## A survey of densities in crystals of space group Pmm2

Listed below are 14 crystals of space group Pmm2 together with their densities, as calculated with GFN1-xTB in tblite. The mean atomic mass column needs no calculation, since it is fixed by the formula of each crystal.

```
crystal       mean atomic mass (u)  density (g/cm³)
AlB3P4                        22.9             2.02
GaB7P8                        24.6             2.31
Al6AsP5                       32.6             2.53
AlB3As2P2                     33.9             3.23
Si6SnC5                       28.9             3.73
Si4GeSn3                      67.6             4.38
In4AsP3                       78.4             4.83
SiGeSn2                       84.5             5.08
B4As3N                        35.3             5.22
AlGa2InSbAs3                  78.5             5.29
Ga3InAs4                      78.0             5.33
Ge11Sn5                       87.0             5.44
GaB5As6                       47.8             5.44
Ge5Sn3                        89.9             5.51
```

In this set, no crystal exceeds Ge5Sn3 in density (5.51 g/cm³), and none falls below AlB3P4 (2.02 g/cm³). On the whole, the density is higher in crystals whose mean atomic mass is higher, although not in every case. The tendency breaks down for SiGeSn2 and GaB5As6: SiGeSn2 has the higher mean atomic mass of the two (84.5 u against 47.8 u), yet its density (5.08 g/cm³) is lower than that of GaB5As6 (5.44 g/cm³). Although the atoms of SiGeSn2 are heavier, it is the less dense of the two. The reason is that they take up more room: 27.625 Å³ per atom, against 14.593 Å³ for GaB5As6.